**Point defects in crystals that contain copper: substitution energy and distance to the site's neighbours**

For 11 point defects in crystals that contain copper the substitution energy and distance to the site's neighbours were computed with PBEsol, using the unnamed code, and the results are listed below.

<table>
<tr><th>crystal</th><th>crystal structure</th><th>defect</th><th>substitution energy (eV)</th><th>mean distance to neighbours (Å)</th></tr>
<tr><td>LaInCu2</td><td>Heusler</td><td>Pd-doped, cell of 32 atoms</td><td>−0.73</td><td>2.9576</td></tr>
<tr><td>Hf2Cu</td><td>I4/mmm</td><td>Pt-doped, −0.8% biaxial strain in the (001) plane, cell of 27 atoms</td><td>−1.85</td><td>2.9105</td></tr>
<tr><td>Ti2CuSb3</td><td>P-4m2</td><td>As-doped, cell of 24 atoms</td><td>−0.32</td><td>2.7019</td></tr>
<tr><td>Cu4Pd</td><td>C2/m</td><td>Au-doped, cell of 30 atoms</td><td>0.23</td><td>2.6088</td></tr>
<tr><td>Al6Ni2CuPt</td><td>P3m1</td><td>Sn-doped, cell of 30 atoms</td><td>0.93</td><td>2.5386</td></tr>
<tr><td>CuSbS2</td><td>Pnma</td><td>Pt-doped, cell of 32 atoms</td><td>0.98</td><td>2.4440</td></tr>
<tr><td>Cu3PSe4</td><td>I-42m</td><td>As-doped, cell of 32 atoms</td><td>0.13</td><td>2.4351</td></tr>
<tr><td>Cu2O</td><td>Pn-3m</td><td>Sn-doped, cell of 24 atoms</td><td>0.37</td><td>2.2674</td></tr>
<tr><td>ZnCu2GeS4</td><td>Pmn2_1</td><td>P-doped, cell of 32 atoms</td><td>1.18</td><td>2.2473</td></tr>
<tr><td>ScIn2Cu3O6</td><td>C2/m</td><td>Cl-doped, cell of 36 atoms</td><td>2.90</td><td>2.1810</td></tr>
<tr><td>LaCuO3</td><td>R-3c</td><td>Ag-doped, cell of 40 atoms</td><td>1.93</td><td>2.0534</td></tr>
</table>

At the top end of the distance to the site's neighbours column sits Pd-doped LaInCu2 with 2.9576 Å. At the bottom end sits Ag-doped LaCuO3 with 2.0534 Å. In most cases, a crystal whose distance to the site's neighbours is larger has a substitution energy that is lower. Sn-doped Al6Ni2CuPt goes against this. Its distance to the site's neighbours is larger than that of As-doped Cu3PSe4 (2.5386 Å against 2.4351 Å), yet its substitution energy is higher (0.93 eV against 0.13 eV). Splitting the table helps here: the 3 crystals that contain oxygen average 2.1673 Å in distance to the site's neighbours, the others 2.6055 Å. Atoms are exchanged with the pure elements in these defect energies, and all defects are neutral.